## Band gaps of crystals that contain phosphorus

The table lists the band gaps of 13 crystals that contain phosphorus, as calculated with evGW0@PBEsol in VASP 6.6.1. All structures had been relaxed beforehand, with r2SCAN. No calculation is needed for the mean atomic mass, which is given by the formula.

\begin{tabular}{lrr}
\hline
crystal & band gap (eV) & mean atomic mass (u) \\
\hline
AlGa3As3P (Pmm2) & 1.83 & 61.5 \\
AlGaIn2P4 (R3m) & 1.81 & 56.3 \\
Ga2InAs2P (Imm2) & 1.29 & 72.5 \\
BP (R-3m) & 1.49 & 20.9 \\
Al7As3P4 (R3m) & 1.87 & 38.4 \\
Ga2BAs2P (Imm2) & 1.02 & 55.2 \\
GaP (wurtzite) & 2.26 & 50.3 \\
AlGa2As2P (Imm2) & 2.04 & 57.9 \\
BP (zinc blende) & 2.03 & 20.9 \\
Ga7As3P4 (R3m) & 1.78 & 59.8 \\
BP (wurtzite) & 1.78 & 20.9 \\
B3AsP2 (P3m1) & 1.83 & 28.2 \\
B5As4P (R3m) & 1.67 & 38.5 \\
\hline
\end{tabular}

Of all crystals in the table, Ga2BAs2P has the smallest band gap (1.02 eV) and GaP the largest (2.26 eV). Between band gap and mean atomic mass, no clear connection can be made out for these crystals. A nearly equal band gap (2.04 eV and 2.03 eV) does not imply a similar mean atomic mass, as is seen for AlGa2As2P and BP (zinc blende), with 57.9 u and 20.9 u.